# Table of surface energy, mean nearest-neighbour distance and band gap for films that contain lead

Below are 10 films that contain lead with their surface energy, mean nearest-neighbour distance and band gap. The values come from calculations with LDA, run in VASP 6.6.1.

```
crystal          crystal structure    film  surface energy (J/m²)  mean nearest-neighbour distance (Å)  band gap (eV)
Ti3Pb(0001)               P6_3/mmc   9.4 Å                  1.640                               2.7495            0.0
SiPbO4(100)                 Pmn2_1   4.5 Å                  1.386                               1.8186            0.0
Ca2Au2Pb(100)               P4/mbm   7.8 Å                  0.995                               2.9015            0.0
PbSe(110)                rock salt  13.1 Å                  0.490                               2.8556            0.7
CoAuPb4(100)                  I422  13.8 Å                  0.452                               2.6888            0.0
SnPbSb2(11-20)               P-6m2   7.7 Å                  0.415                               2.9111            0.0
CdPbTeSe(11-20)                R3m   8.5 Å                  0.397                               2.7294            0.8
SnPbTe2(11-20)                R-3m   8.9 Å                  0.395                               2.9619            0.5
Na3Pb2(010)                   Cmmm   7.9 Å                  0.387                               3.2328            0.0
CsPbBr3(010)                  Pnma   6.7 Å                  0.279                               2.9549            3.2
```

The mean nearest-neighbour distance and the surface energy tend to move in opposite directions. A larger mean nearest-neighbour distance mostly goes with a lower surface energy. Ca2Au2Pb(100) is an exception. Its mean nearest-neighbour distance is larger than that of CdPbTeSe(11-20) (2.9015 Å against 2.7294 Å). But its surface energy is higher: 0.995 J/m² against 0.397 J/m². Ca2Au2Pb(100) and SnPbSb2(11-20) have nearly the same mean nearest-neighbour distance, 2.9015 Å and 2.9111 Å. Their surface energy differs clearly: 0.995 J/m² against 0.415 J/m².